Calculated minimum direct gap, ionisation energy, electron affinity and mean nearest-neighbour distance for films with (11-20) faces

This file covers 8 films with (11-20) faces. Their minimum direct gap, ionisation energy, electron affinity and mean nearest-neighbour distance are results of calculations with PBEsol in GPAW, not measured values.

```
crystal	crystal structure	film	minimum direct gap (eV)	ionisation energy (eV)	electron affinity (eV)	mean nearest-neighbour distance (Å)
VGaC2(11-20)	R3m	8.2 Å	0.72	4.5	3.994	1.88
CdO(11-20)	wurtzite	5.5 Å	0.89	5.9	4.980	2.12
AlInS3(11-20)	R3c	9.4 Å	1.35	6.2	4.820	2.34
KZnP(11-20)	P6_3/mmc	4.0 Å	1.42	3.2	1.750	2.53
HgSe(11-20)	wurtzite	4.3 Å	1.43	5.5	4.029	2.55
LiGaS2(11-20)	P3m1	11.4 Å	1.58	5.9	4.278	2.26
AlGaSbAs(11-20)	P3m1	4.2 Å	1.60	5.4	3.803	2.46
CdSe(11-20)	wurtzite	6.5 Å	1.77	5.8	4.075	2.58
```

Values of the minimum direct gap lie between 0.72 eV, for VGaC2(11-20), and 1.77 eV, for CdSe(11-20). A larger minimum direct gap goes, for most of the crystals, with a larger mean nearest-neighbour distance. The tendency does not hold for LiGaS2(11-20) and KZnP(11-20). Although the minimum direct gap of LiGaS2(11-20) is larger (1.58 eV compared with 1.42 eV), its mean nearest-neighbour distance, 2.26 Å, is smaller than that of KZnP(11-20), 2.53 Å.